## Degree of spin polarisation near the Fermi level and maximum atomic spin moment of crystals of space group I4/mmm

The following table contains calculated degree of spin polarisation near the Fermi level and maximum atomic spin moment for 6 crystals of space group I4/mmm. The calculations used PW91 as implemented in FLEUR MaX-R8.1. The structures used here had been relaxed previously with a separate method, PBE. Values of the mean atomic mass were not calculated but follow from the composition stated in the formula.

| crystal | degree of spin polarisation (%) | max. spin moment of an atom (μB) | mean atomic mass (u) |
|---|---|---|---|
| LaMnPb2 | 19 | 3.84 | 152 |
| SrMnPb2 | 15 | 3.84 | 139 |
| BaMnSb2 | 17 | 3.82 | 109 |
| Ni2PdPt | 66 | 0.78 | 105 |
| Fe2PdPt | 49 | 2.99 | 103 |
| Fe2Ni | 34 | 2.54 | 57 |

Where the maximum atomic spin moment is larger, the degree of spin polarisation near the Fermi level is mostly lower. Although LaMnPb2 has a larger maximum atomic spin moment than BaMnSb2 (3.84 μB and 3.82 μB), its degree of spin polarisation near the Fermi level of 19 % is higher than the 17 % of BaMnSb2. Of the crystals listed, Ni2PdPt has the highest degree of spin polarisation near the Fermi level (66 %) and SrMnPb2 the lowest (15 %).